**Calculated values for point defects in crystals that contain molybdenum, substitution energy, distance to the site's neighbours and density of states near the Fermi level**

For 7 point defects in crystals that contain molybdenum we calculated the substitution energy, distance to the site's neighbours and density of states near the Fermi level with PBEsol, using VASP 6.6.1. The results are collected in the table below.

\begin{tabular}{lrrrrr}
\hline
crystal & crystal structure & defect & substitution energy (eV) & mean distance to neighbours (Å) & DOS within 0.4 eV of the Fermi level (states/eV per atom) \\
\hline
TaMoN & P4/nmm & V-doped, cell of 24 atoms & 0.445 & 2.16 & 0.320 \\
NbCo6Mo & P-6m2 & Pt-doped, cell of 24 atoms & -0.346 & 2.57 & 0.927 \\
TiMoN2 & P3m1 & In-doped, cell of 32 atoms & 3.773 & 2.32 & 0.503 \\
MoN & P6\_3/mmc & W-doped, −0.8\% biaxial strain in the (0001) plane, cell of 32 atoms & 0.242 & 2.11 & 0.402 \\
TlMo6Se8 & R-3 & Br-doped, cell of 30 atoms & -0.254 & 2.55 & 0.482 \\
WMoN2 & P3m1 & In-doped, cell of 32 atoms & 3.385 & 2.27 & 0.359 \\
TaMoN2 & P3m1 & W-doped, cell of 32 atoms & 0.459 & 2.19 & 0.313 \\
\hline
\end{tabular}

Of the crystals listed, Pt-doped NbCo6Mo has the highest density of states near the Fermi level (0.927 states/eV per atom) and W-doped TaMoN2 has the lowest density of states near the Fermi level (0.313 states/eV per atom). In most rows, a higher density of states near the Fermi level is paired with a larger distance to the site's neighbours. Treat this as a tendency, not a rule. W-doped MoN and W-doped TaMoN2 go against this tendency. The density of states near the Fermi level of W-doped MoN (0.402 states/eV per atom) is higher than that of W-doped TaMoN2 (0.313 states/eV per atom), yet its distance to the site's neighbours (2.11 Å) is smaller than the distance to the site's neighbours of W-doped TaMoN2 (2.19 Å). Each defect is taken as neutral, and its energy is given for exchange of atoms with the pure elements.